UPET 0.3.1 was used with PET-OMAD-S to calculate volume per atom and density. The calculations cover 11 crystals of two elements. The table below gives the results. The mean atomic mass is not a calculated result. It follows directly from the chemical formula.

| crystal | structure | volume per atom (Å³) | mean atomic mass (u) | density (g/cm³) |
|---|---|---|---|---|
| Mg5Au | R32 | 19.73 | 53.08 | 4.469 |
| TiZn2 | P6_3/mmc | 14.35 | 59.54 | 6.891 |
| SnF2 | P4_12_12 | 17.53 | 52.24 | 4.948 |
| Si3Pb | P-3m1 | 24.26 | 72.86 | 4.987 |
| W7Mo | C2/m | 15.66 | 172.85 | 18.325 |
| SiSe2 | C2 | 30.51 | 62.01 | 3.375 |
| TlCl | rock salt | 31.71 | 119.91 | 6.279 |
| TaP | NiAs type | 15.39 | 105.96 | 11.430 |
| Ag5As | R32 | 16.95 | 102.38 | 10.032 |
| IrMo | WC type | 14.59 | 144.09 | 16.402 |
| WO2 | Pa-3 | 10.10 | 71.95 | 11.831 |

The largest volume per atom in the table is that of TlCl, 31.71 Å³. The smallest is that of WO2, 10.10 Å³. Sorting by density gives a rough picture of the volume per atom. Crystals with a higher density mostly have a smaller volume per atom.

Compare W7Mo with TiZn2. The density is 18.325 g/cm³ for W7Mo and 6.891 g/cm³ for TiZn2, so it is higher for W7Mo. The volume per atom is 15.66 Å³ for W7Mo and 14.35 Å³ for TiZn2, which is larger for W7Mo. W7Mo has the larger volume per atom of the two, yet it is denser than TiZn2. The reason is that its atoms are heavier on average. Its mean atomic mass is 172.85 u, against 59.54 u for TiZn2. Another exception is TlCl compared with Mg5Au. TlCl has the higher density, at 6.279 g/cm³ against 4.469 g/cm³. Its volume per atom is nonetheless larger, at 31.71 Å³ against 19.73 Å³. Although the atoms of TlCl take up more room than those of Mg5Au, TlCl has the higher density. This follows from its heavier atoms, with a mean atomic mass of 119.91 u against 53.08 u.